**Films with (0001) faces: mean nearest-neighbour distance and surface energy**

For 9 films with (0001) faces, the mean nearest-neighbour distance and surface energy below were computed with PET-OMAD-S using UPET.

```
crystal,crystal structure,film,mean nearest-neighbour distance (Å),surface energy (J/m²)
GaMoSi(0001),P3_212,11.0 Å,2.54,2.2
BaPb3(0001),R-3m,14.3 Å,3.34,0.3
Mn(0001),hcp,4.0 Å,2.31,3.0
Zr3Al(0001),P6_3/mmc,7.5 Å,2.97,1.7
ZnPd3(0001),P6_3/mmc,9.0 Å,2.67,1.4
YOF(0001),R-3m,6.3 Å,2.27,1.1
Nb3Te4(0001),P6_3/m,3.6 Å,2.71,0.6
GaP(0001),R-3m,19.3 Å,2.30,1.2
La2O3(0001),P-3m1,12.1 Å,2.46,0.5
```

The mean nearest-neighbour distance does not follow the surface energy in any clear way here.